Computed band gap, ionisation energy and electron affinity for a set of films with (11-20) faces

In what follows, 14 films with (11-20) faces are compared by their band gap, ionisation energy and electron affinity, all calculated with PBEsol in GPAW 26.7.0. All structures had first been relaxed with PBE.

```
crystal            crystal structure    film  band gap (eV)  ionisation energy (eV)  electron affinity (eV)
GaAuTe2(11-20)                   R3m   6.8 Å            0.2                   4.878                     4.6
GaAlP2(11-20)                   P3m1   5.8 Å            1.1                   5.688                     4.5
BP(11-20)                   wurtzite  14.4 Å            0.7                   5.226                     4.5
ZnHgBiBr(11-20)                 P3m1   7.0 Å            0.7                   4.738                     4.1
CdTe(11-20)                 wurtzite   9.4 Å            1.5                   5.475                     4.0
AlGaCu2O4(11-20)               P-3m1   4.4 Å            0.8                   4.708                     3.9
Al2AsP(11-20)                   P3m1   4.0 Å            2.1                   5.848                     3.8
Ga3Sb2As(11-20)                 P3m1   4.3 Å            1.2                   4.878                     3.7
ZnS(11-20)                  wurtzite   5.8 Å            2.7                   6.283                     3.6
Ga2PN(11-20)                     R3m   3.6 Å            2.3                   5.738                     3.5
NaS(11-20)                  P6_3/mmc  11.3 Å            1.1                   4.164                     3.0
Zn4TeSe2S(11-20)                P3m1   4.1 Å            3.0                   5.968                     3.0
SrCaCu2Sb2(11-20)              P-3m1   4.5 Å            1.1                   4.006                     2.9
CsRbICl(11-20)                   R3m   5.1 Å            3.8                   5.353                     1.5
```

Broadly, the ionisation energy and the band gap move in the same direction: the higher the one, the larger the other, with some exceptions. For GaAuTe2(11-20), the ionisation energy of 4.878 eV exceeds the 4.006 eV of SrCaCu2Sb2(11-20), yet its band gap is smaller, 0.2 eV against 1.1 eV, contrary to the trend. At the top of the range in ionisation energy stands ZnS(11-20) with 6.283 eV, while SrCaCu2Sb2(11-20), with 4.006 eV, sits at the bottom.